This table contains 13 crystals that contain phosphorus with their minimum direct gaps, calculated with PBE+D3(BJ) in GPAW 26.7.0. All structures had been relaxed beforehand using PBEsol. Mean atomic masses are obtained from the formulas and are independent of the calculations.

| crystal | structure | minimum direct gap (eV) | mean atomic mass (u) |
|---|---|---|---|
| Ga6AsP5 | P3m1 | 1.37 | 54 |
| Al8SbAs6P | Pmm2 | 0.98 | 51 |
| AlInP2 | R3m | 1.66 | 51 |
| Al2GaAs2P | P3m1 | 1.44 | 51 |
| GaP | zinc blende | 1.96 | 50 |
| Al7Ga2As6P3 | Cm | 1.74 | 48 |
| AlGa3P4 | I-42m | 1.69 | 45 |
| LuPO4 | I4_1/amd | 6.12 | 45 |
| Al4GaInP6 | P3m1 | 1.52 | 40 |
| Al5As2P3 | Cm | 1.83 | 38 |
| Al3GaP4 | Cm | 1.76 | 34 |
| AlPO4 | P3_121 | 5.88 | 20 |
| SiP2O7 | P6_3/m | 6.10 | 20 |

A higher mean atomic mass mostly goes with a smaller minimum direct gap. The tendency does not hold for GaP compared with Al4GaInP6. Although GaP has the higher mean atomic mass (50 u, against 40 u for Al4GaInP6), its minimum direct gap of 1.96 eV is larger than the 1.52 eV of Al4GaInP6. Mean minimum direct gap: 6.03 eV for the 3 crystals that contain oxygen, 1.59 eV for the rest.